Calculations with PBEsol in VASP supply the basal-plane lattice thermal conductivity at 300 K, mean nearest-neighbour distance and bulk modulus of 6 crystals that contain magnesium, and these values make up the table below.

```json
[
  {"crystal": "Mg2PI", "structure": "R-3m", "basal-plane lattice thermal conductivity at 300 K (W/(m K))": 2.02, "mean nearest-neighbour distance (Å)": 2.7302, "bulk modulus (GPa)": 47.98},
  {"crystal": "MgZn3Se4", "structure": "I-42m", "basal-plane lattice thermal conductivity at 300 K (W/(m K))": 11.68, "mean nearest-neighbour distance (Å)": 2.4587, "bulk modulus (GPa)": 60.29},
  {"crystal": "MgZn3S4", "structure": "P3m1", "basal-plane lattice thermal conductivity at 300 K (W/(m K))": 19.49, "mean nearest-neighbour distance (Å)": 2.3342, "bulk modulus (GPa)": 72.46},
  {"crystal": "CaMgO2", "structure": "R-3m", "basal-plane lattice thermal conductivity at 300 K (W/(m K))": 14.29, "mean nearest-neighbour distance (Å)": 2.2192, "bulk modulus (GPa)": 132.49},
  {"crystal": "MgAlInO4", "structure": "R3m", "basal-plane lattice thermal conductivity at 300 K (W/(m K))": 27.07, "mean nearest-neighbour distance (Å)": 1.9438, "bulk modulus (GPa)": 167.17},
  {"crystal": "MgGa2GeN4", "structure": "I-4", "basal-plane lattice thermal conductivity at 300 K (W/(m K))": 75.42, "mean nearest-neighbour distance (Å)": 1.9186, "bulk modulus (GPa)": 174.47}
]
```

The mean nearest-neighbour distance ranges from 1.9186 Å for MgGa2GeN4 to 2.7302 Å for Mg2PI. Without a single exception, the order of the crystals by bulk modulus is the opposite of their order by mean nearest-neighbour distance.